**Density, formation energy and volume per atom of crystals of space group Pmn2_1**

We calculate the density, formation energy and volume per atom of 7 crystals of space group Pmn2_1. We use PBEsol and run the calculations in VASP. The table below shows the results. We list the mean atomic mass for comparison. It comes from the formula, not from the calculations.

```json
[
  {"crystal": "In2SeS", "density (g/cm³)": 5.81, "formation energy (eV/atom)": -0.496, "mean atomic mass (u)": 85.2, "volume per atom (Å³)": 24.353},
  {"crystal": "SiGe7", "density (g/cm³)": 4.98, "formation energy (eV/atom)": 0.023, "mean atomic mass (u)": 67.1, "volume per atom (Å³)": 22.352},
  {"crystal": "Ag3AsS4", "density (g/cm³)": 5.03, "formation energy (eV/atom)": -0.086, "mean atomic mass (u)": 65.8, "volume per atom (Å³)": 21.742},
  {"crystal": "Ga2AsN", "density (g/cm³)": 5.83, "formation energy (eV/atom)": -0.255, "mean atomic mass (u)": 57.1, "volume per atom (Å³)": 16.268},
  {"crystal": "HfNbO4", "density (g/cm³)": 4.68, "formation energy (eV/atom)": -2.902, "mean atomic mass (u)": 55.9, "volume per atom (Å³)": 19.813},
  {"crystal": "MgSnO2", "density (g/cm³)": 4.98, "formation energy (eV/atom)": -1.817, "mean atomic mass (u)": 43.8, "volume per atom (Å³)": 14.579},
  {"crystal": "MgZn3S4", "density (g/cm³)": 3.62, "formation energy (eV/atom)": -0.957, "mean atomic mass (u)": 43.6, "volume per atom (Å³)": 20.016}
]
```

In2SeS has the largest volume per atom in the table, at 24.353 Å³. MgSnO2 has the smallest, at 14.579 Å³. The table shows a trend. The volume per atom is usually larger in crystals whose mean atomic mass is higher. An exception is Ga2AsN against MgZn3S4. Its mean atomic mass is higher (57.1 u against 43.6 u), yet its volume per atom is smaller (16.268 Å³ against 20.016 Å³). The mean atomic mass of MgSnO2 is 43.8 u. The mean atomic mass of MgZn3S4 is 43.6 u, nearly the same. Yet the volume per atom is 14.579 Å³ for MgSnO2 and 20.016 Å³ for MgZn3S4. Group the crystals. Those that contain sulfur (3 of them) average 22.037 Å³ in volume per atom. The remaining ones average 18.253 Å³.